# Results for cadmium-doped crystals that contain oxygen: change in volume per atom and maximum gap near the Fermi level

Listed are 14 cadmium-doped crystals that contain oxygen with their change in volume per atom and maximum gap near the Fermi level, each calculated with PBE in VASP.

\begin{tabular}{lrrrr}
\hline
crystal & crystal structure & defect & change in volume (\%) & max. gap near the Fermi level (eV) \\
\hline
Li2NbCo3O8 & R-3m & Cd-doped, cell of 28 atoms & 6.58 & 0.620 \\
Mg3Zn5O8 & Imm2 & Cd-doped, cell of 32 atoms & 2.23 & 1.272 \\
Cu2O & Pn-3m & Cd-doped, cell of 24 atoms & 4.10 & 0.236 \\
AlCuO2 & R-3m & Cd-doped, cell of 28 atoms & 5.82 & 1.728 \\
GaIn3O6 & R3 & Cd-doped, cell of 40 atoms & 2.46 & 0.856 \\
Al3GaO6 & R3 & Cd-doped, cell of 40 atoms & 2.35 & 3.889 \\
AlGaO3 & R3c & Cd-doped, cell of 40 atoms & 2.18 & 3.126 \\
ZnBeO2 & P3m1 & Cd-doped, cell of 36 atoms & 2.10 & 1.929 \\
Li2ZrTeO6 & R3 & Cd-doped, cell of 40 atoms & 3.86 & 2.488 \\
HfZn2SnO6 & R3 & Cd-doped, cell of 40 atoms & 1.33 & 2.388 \\
AlInCu2O4 & R-3m & Cd-doped, cell of 32 atoms & 0.07 & 0.974 \\
GaInBi2O6 & R3 & Cd-doped, cell of 30 atoms & -1.91 & 1.940 \\
ScAl2InO6 & R3 & Cd-doped, cell of 40 atoms & 4.90 & 2.971 \\
GaInO3 & R-3 & Cd-doped, cell of 40 atoms & 2.22 & 1.039 \\
\hline
\end{tabular}

No clear relation between change in volume per atom and maximum gap near the Fermi level emerges from the table.